## Mean nearest-neighbour distance, work function and density of states near the Fermi level of films that contain ruthenium

Below you'll find the mean nearest-neighbour distance, work function and density of states near the Fermi level of 10 films that contain ruthenium. Everything was calculated in VASP at the PBEsol level.

| crystal | crystal structure | film | mean nearest-neighbour distance (Å) | work function (eV) | DOS within 0.2 eV of the Fermi level (states/eV per atom) |
|---|---|---|---|---|---|
| TiRu2W(110) | P4/mmm | 10.4 Å | 2.5815 | 4.67 | 0.96 |
| Ru2P(111) | antifluorite | 9.5 Å | 2.3557 | 4.84 | 1.33 |
| Ta3Ru(110) | P4/mmm | 9.0 Å | 2.6789 | 4.61 | 0.94 |
| IrRu3(100) | Imm2 | 8.1 Å | 2.5729 | 4.66 | 1.50 |
| ZrRuSi2(010) | Pmc2_1 | 21.2 Å | 2.4916 | 3.05 | 0.60 |
| CoNiRu(010) | Pmm2 | 8.9 Å | 2.4308 | 4.88 | 1.49 |
| Al4CoRu(11-20) | R-3m | 6.1 Å | 2.4127 | 4.50 | 0.50 |
| Fe5Co3Ru2(110) | – | 10 Å, Ru at the surface | 2.4255 | 5.14 | 1.07 |
| Al3Ni2Ru(100) | Cmmm | 4.0 Å | 2.4869 | 4.76 | 0.74 |
| ZrRuP(10-10) | P-62m | 22.2 Å | 2.5145 | 3.57 | 0.64 |

Roughly speaking, crystals with a larger work function tend to have a higher density of states near the Fermi level too. One exception is Fe5Co3Ru2(110) against IrRu3(100): Fe5Co3Ru2(110) has the larger work function (5.14 eV versus 4.66 eV), but its density of states near the Fermi level is lower, 1.07 states/eV per atom versus 1.50 states/eV per atom. The highest density of states near the Fermi level in the table belongs to IrRu3(100), at 1.50 states/eV per atom, and the lowest to Al4CoRu(11-20), at 0.50 states/eV per atom. Ru2P(111) and Al3Ni2Ru(100) have nearly the same work function, 4.84 eV and 4.76 eV, but their density of states near the Fermi level differs clearly: 1.33 states/eV per atom against 0.74 states/eV per atom.